Computed effective hole mass and effective electron mass for crystals of 5 elements

The table below lists the effective hole mass and effective electron mass of 9 crystals of 5 elements, calculated with PBE in Quantum ESPRESSO. As a quantity determined by the formula, the mean atomic mass is not among the calculated results. From calculations alone, it cannot be told whether all of these crystals can be made, and a number of them exist only on paper.

| crystal | structure | mean atomic mass (u) | hole mass (mₑ) | electron mass (mₑ) |
|---|---|---|---|---|
| AlGaIn2As2P2 | P1 | 67 | 0.101 | 0.048 |
| BaCaYPO6 | F-43m | 39 | 1.432 | 0.957 |
| KBe2BCl2O3 | R32 | 21 | 2.130 | 0.500 |
| Cs2HgPdI3Cl3 | Fmm2 | 106 | 1.405 | 1.105 |
| Mg2Zn2TeSe2S | Fmm2 | 62 | 0.393 | 0.150 |
| YSc2Ga2InN6 | C2 | 43 | 0.442 | 0.215 |
| NaCu2AuHg2I8 | F222 | 126 | 0.488 | 0.176 |
| KBe2BH2O3 | R32 | 13 | 2.213 | 0.756 |
| KPbCO3F | P-6m2 | 46 | 0.728 | 0.626 |

There is a general tendency for the effective hole mass to be larger when the effective electron mass is larger. Compared with KBe2BCl2O3, Cs2HgPdI3Cl3 has a larger effective electron mass (1.105 mₑ versus 0.500 mₑ) but a smaller effective hole mass (1.405 mₑ versus 2.130 mₑ), contrary to the general pattern. Of the crystals listed, KBe2BH2O3 has the largest effective hole mass, at 2.213 mₑ, and AlGaIn2As2P2 has the smallest, at 0.101 mₑ.